The table lists the Young's modulus and volume per atom of 13 crystals of four elements. All values were calculated with PET-OMAD-S in UPET 0.3.1.

<table>
<tr><th>crystal</th><th>structure</th><th>Young's modulus (GPa)</th><th>volume per atom (Å³)</th></tr>
<tr><td>AlIn2SbAs2</td><td>Cm</td><td>64.8</td><td>28.224</td></tr>
<tr><td>CdHg3Se2S2</td><td>P3m1</td><td>37.9</td><td>26.863</td></tr>
<tr><td>In2CuAgSe4</td><td>I-4</td><td>42.9</td><td>25.649</td></tr>
<tr><td>Li2AlInSe4</td><td>I-4</td><td>39.1</td><td>24.319</td></tr>
<tr><td>AlIn6As2P5</td><td>I4mm</td><td>73.8</td><td>20.843</td></tr>
<tr><td>Sr2CuWS6</td><td>Fm-3m</td><td>29.6</td><td>20.642</td></tr>
<tr><td>CaAgTeF</td><td>P4/nmm</td><td>60.6</td><td>20.123</td></tr>
<tr><td>Al2Ga2P3N</td><td>Amm2</td><td>128.6</td><td>17.629</td></tr>
<tr><td>PdPtSiGe</td><td>Pmc2_1</td><td>142.7</td><td>15.333</td></tr>
<tr><td>Ti2NbMoSi4</td><td>Pmm2</td><td>179.0</td><td>14.658</td></tr>
<tr><td>Mg2SiGeN4</td><td>P2_1</td><td>230.9</td><td>11.211</td></tr>
<tr><td>Zr2VWN4</td><td>Cm</td><td>387.2</td><td>10.677</td></tr>
<tr><td>V2W2B3C</td><td>Cm</td><td>484.0</td><td>9.397</td></tr>
</table>

The highest Young's modulus belongs to V2W2B3C. The lowest Young's modulus belongs to Sr2CuWS6. The table shows a tendency. The volume per atom mostly falls as the Young's modulus grows.

AlIn2SbAs2 and Sr2CuWS6 go against this tendency. The Young's modulus of AlIn2SbAs2 is higher, at 64.8 GPa against 29.6 GPa. Yet its volume per atom is larger, at 28.224 Å³ against 20.642 Å³. 3 crystals in the table contain tungsten. Their mean Young's modulus is 300.3 GPa. The mean for the other crystals is 100.0 GPa.